**Calculated lattice parameter a, density and formation energy of crystals of space group P6_3/mmc**

The lattice parameter a, density and formation energy of 6 crystals of space group P6_3/mmc were calculated with r2SCAN+D4 in VASP, and the results are collected in the following table.

| crystal | a (Å) | density (g/cm³) | formation energy (eV/atom) |
|---|---|---|---|
| NaI | 5.384 | 3.081 | -1.60 |
| BaZnSi | 4.342 | 4.800 | -0.45 |
| SrZnSi | 4.266 | 4.241 | -0.51 |
| LaZnSi | 4.189 | 5.766 | -0.74 |
| Mg2SbSe2 | 4.113 | 4.321 | -0.55 |
| BiS2 | 3.873 | 6.246 | 0.00 |

The lattice parameter a and the density tend to move in opposite directions: where the lattice parameter a is larger, the density is usually lower. A case that runs against it is BaZnSi, whose lattice parameter a of 4.342 Å exceeds the 4.266 Å of SrZnSi, while its density of 4.800 g/cm³ is higher than the value for SrZnSi, 4.241 g/cm³. Of all the crystals in the table, NaI has the largest lattice parameter a, 5.384 Å, and BiS2 the smallest, 3.873 Å.